Here we compare 12 crystals of four elements by their band gaps. The values are not measured but calculated, with r2SCAN+D4 in VASP. The crystal structures had been relaxed beforehand with another method, r2SCAN+D3(BJ). The mean atomic mass needs no calculation of this kind, since it follows from the formula alone.

```
crystal,band gap (eV),mean atomic mass (u)
Bi2Sb2Te5Se (Pm),0.527,138
Ga4Tl4Se7S (P3m1),0.386,105
GaIn3Te2Se2 (P3m1),0.661,103
In4Te2SeS (Cm),0.568,103
GaAgTeSe (R3m),0.000,96
AgBiPCl (R3m),0.795,96
CuBiSeCl2 (Cmcm),0.872,84
Al2In2SbN3 (P3m1),0.000,56
Li4Ga4Se7S (P3m1),0.000,56
Li2MgCdF6 (P4/mmm),2.872,26
AlB3As2N6 (P3m1),0.000,24
Li2MgZnF6 (P4/mmm),4.117,22
```

Knowing the mean atomic mass of a crystal in this table tells us little about its band gap. Averaged over the 3 crystals that contain lithium, the band gap is 2.330 eV. Over the remaining crystals it is 0.423 eV.